Calculated change in volume per atom and density of states near the Fermi level of tin-doped crystals

Here we look at 6 tin-doped crystals. Their change in volume per atom and density of states near the Fermi level, given in the table, come from calculations with rVV10 carried out in the unnamed code.

| crystal | crystal structure | defect | change in volume (%) | DOS within 0.4 eV of the Fermi level (states/eV per atom) |
|---|---|---|---|---|
| ScGeSbTe4 | R3m | Sn-doped, cell of 28 atoms | 0.01 | 0.13 |
| Hf5Te3Se7 | P3m1 | Sn-doped, cell of 45 atoms | 1.20 | 0.24 |
| Bi3Se4 | R-3m | Sn-doped, cell of 28 atoms | -0.15 | 0.36 |
| GaGe2SbTe5 | P3m1 | Sn-doped, cell of 36 atoms | -0.24 | 0.39 |
| MnGe2Te4 | R-3m | Sn-doped, cell of 28 atoms | 2.34 | 0.40 |
| Ga2GeSb2Te7 | P3m1 | Sn-doped, cell of 48 atoms | 0.89 | 0.45 |

Of all the crystals in the table, Sn-doped Ga2GeSb2Te7 has the highest density of states near the Fermi level, 0.45 states/eV per atom, and Sn-doped ScGeSbTe4 the lowest, 0.13 states/eV per atom. In this set of crystals, knowing the density of states near the Fermi level tells us little about the change in volume per atom.